**Minimum direct gaps for a set of crystals that contain phosphorus**

For 12 crystals that contain phosphorus, the minimum direct gaps were calculated with LDA, using SIESTA, and are given below. The crystal structures had been relaxed with r2SCAN before these calculations. No calculation was needed for the mean atomic mass, which followed from the formula.

| crystal | structure | mean atomic mass (u) | minimum direct gap (eV) |
|---|---|---|---|
| AlGaSbP | P3m1 | 62.36 | 0.3 |
| Bi4PIO4 | C2/m | 105.78 | 0.3 |
| Ga4SbP3 | P6_3mc | 61.70 | 0.5 |
| Ga2In5P7 | R3m | 66.45 | 0.5 |
| GaIn4P5 | Imm2 | 68.39 | 0.6 |
| Al4SbAs2P | R3m | 51.31 | 0.7 |
| Ga8As5P3 | P2 | 64.08 | 0.9 |
| Ga5InP6 | P3m1 | 54.11 | 1.1 |
| Al2In3P5 | R3m | 55.33 | 1.1 |
| Ga3InP4 | P-4m2 | 55.99 | 1.3 |
| B5SbAs3P | R3m | 43.16 | 1.6 |
| Al6As5P | P3m1 | 47.29 | 1.8 |

Averaged over the 4 crystals that contain arsenic, the minimum direct gap was 1.2 eV. For the rest it was 0.7 eV. Where the minimum direct gap was larger, the mean atomic mass was usually lower. One counterexample was GaIn4P5, whose minimum direct gap of 0.6 eV was larger than that of AlGaSbP, at 0.3 eV. Its mean atomic mass, 68.39 u, was nevertheless higher than the 62.36 u found for AlGaSbP. In the comparison of Ga3InP4 with Al4SbAs2P, the tendency was broken as well. The minimum direct gap of Ga3InP4 was larger than that of Al4SbAs2P (1.3 eV against 0.7 eV), but its mean atomic mass was higher (55.99 u against 51.31 u). Some of these crystals exist only on paper, and calculations of this kind could not show whether all of them can be made.